## Worked example: bulk modulus, Young's modulus and volume per atom of crystals of space group C2/m

For 12 crystals of space group C2/m, the bulk modulus, Young's modulus and volume per atom are given in the following table. The values were obtained from calculations with PET-OMat-S+D3(BJ) in UPET 0.3.1.

\begin{tabular}{lrrr}
\hline
crystal & bulk modulus (GPa) & Young's modulus (GPa) & volume per atom (Å³) \\
\hline
In2IBr & 18.04 & 20.8 & 33.69 \\
BiSbTe2S & 35.57 & 48.5 & 29.92 \\
InSbS & 20.53 & 30.5 & 28.06 \\
BiSbSe3 & 37.94 & 50.4 & 27.40 \\
GaIn2Se3 & 26.18 & 38.6 & 25.48 \\
GaInSe2 & 25.26 & 38.4 & 25.18 \\
AlAgCl4 & 21.04 & 21.4 & 22.45 \\
HfTiSn2S8 & 45.95 & 69.4 & 21.86 \\
Ag2BiSbS4 & 72.17 & 62.0 & 21.01 \\
Ag2BiAsS4 & 73.43 & 64.8 & 19.91 \\
Ag2BiPS4 & 73.48 & 61.2 & 19.19 \\
Ca2Ti2MnO8 & 129.13 & 139.5 & 12.11 \\
\hline
\end{tabular}

As a rule, crystals with a larger volume per atom are seen to have a lower bulk modulus, although there are exceptions. An exception to this tendency is formed by BiSbTe2S and AlAgCl4. The volume per atom of BiSbTe2S is larger (29.92 Å³ against 22.45 Å³), yet its bulk modulus (35.57 GPa) is higher than that of AlAgCl4 (21.04 GPa). A second case of this kind is given by BiSbSe3 and GaInSe2. The volume per atom is 27.40 Å³ for BiSbSe3 and 25.18 Å³ for GaInSe2, so it is larger for BiSbSe3. The bulk modulus, however, is 37.94 GPa for BiSbSe3 and 25.26 GPa for GaInSe2, which means that it is higher for BiSbSe3. The series Ag2BiPS4 19.19 Å³, Ag2BiAsS4 19.91 Å³, Ag2BiSbS4 21.01 Å³ shows what happens when one element is moved down its group of the periodic table: the volume per atom increases at every step.